# Data set: density of states near the Fermi level and maximum atomic spin moment of films with (10-10) faces

The table below covers 14 films with (10-10) faces and gives the density of states near the Fermi level and maximum atomic spin moment of each. PBEsol calculations in the unnamed code supply every value.

<table>
<tr><th>crystal</th><th>crystal structure</th><th>film</th><th>DOS within 0.2 eV of the Fermi level (states/eV per atom)</th><th>max. spin moment of an atom (μB)</th></tr>
<tr><td>NiPd(10-10)</td><td>–</td><td>9 Å, Ni at the surface</td><td>1.8</td><td>0.86</td></tr>
<tr><td>Ni(10-10)</td><td>hcp</td><td>8.5 Å</td><td>1.8</td><td>0.74</td></tr>
<tr><td>Co3Ni2Ir(10-10)</td><td>P-3m1</td><td>4.4 Å</td><td>1.5</td><td>1.88</td></tr>
<tr><td>Co3IrRu2(10-10)</td><td>P-3m1</td><td>4.5 Å</td><td>1.4</td><td>1.76</td></tr>
<tr><td>ZrMn2(10-10)</td><td>P6_3/mmc</td><td>8.4 Å</td><td>1.2</td><td>3.01</td></tr>
<tr><td>Cr2GaC(10-10)</td><td>P6_3/mmc</td><td>4.9 Å</td><td>1.0</td><td>0.73</td></tr>
<tr><td>Co(10-10)</td><td>hcp</td><td>6.4 Å</td><td>0.9</td><td>1.82</td></tr>
<tr><td>FePd(10-10)</td><td>R-3m</td><td>5.4 Å</td><td>0.9</td><td>2.99</td></tr>
<tr><td>HfMnGe(10-10)</td><td>P-62m</td><td>17.0 Å</td><td>0.9</td><td>2.75</td></tr>
<tr><td>HfFeGe(10-10)</td><td>P-62m</td><td>11.2 Å</td><td>0.8</td><td>2.00</td></tr>
<tr><td>Fe2Co3Ge(10-10)</td><td>P-3m1</td><td>10.3 Å</td><td>0.7</td><td>2.95</td></tr>
<tr><td>MnAl2Si(10-10)</td><td>P6_3/mmc</td><td>6.9 Å</td><td>0.6</td><td>2.75</td></tr>
<tr><td>Mn5Ni2Pd3Ge5(10-10)</td><td>–</td><td>10 Å, Ni at the surface</td><td>0.5</td><td>3.58</td></tr>
<tr><td>MnPdGe(10-10)</td><td>P-62m</td><td>16.2 Å</td><td>0.4</td><td>3.50</td></tr>
</table>

The mean density of states near the Fermi level is 0.7 states/eV per atom among the 5 crystals that contain germanium and 1.2 states/eV per atom among the others. The density of states near the Fermi level and the maximum atomic spin moment tend to move in opposite directions: a higher density of states near the Fermi level usually comes with a smaller maximum atomic spin moment. Compare ZrMn2(10-10) with HfFeGe(10-10): ZrMn2(10-10) has a higher density of states near the Fermi level (1.2 states/eV per atom against 0.8 states/eV per atom), and still its maximum atomic spin moment is larger (3.01 μB against 2.00 μB).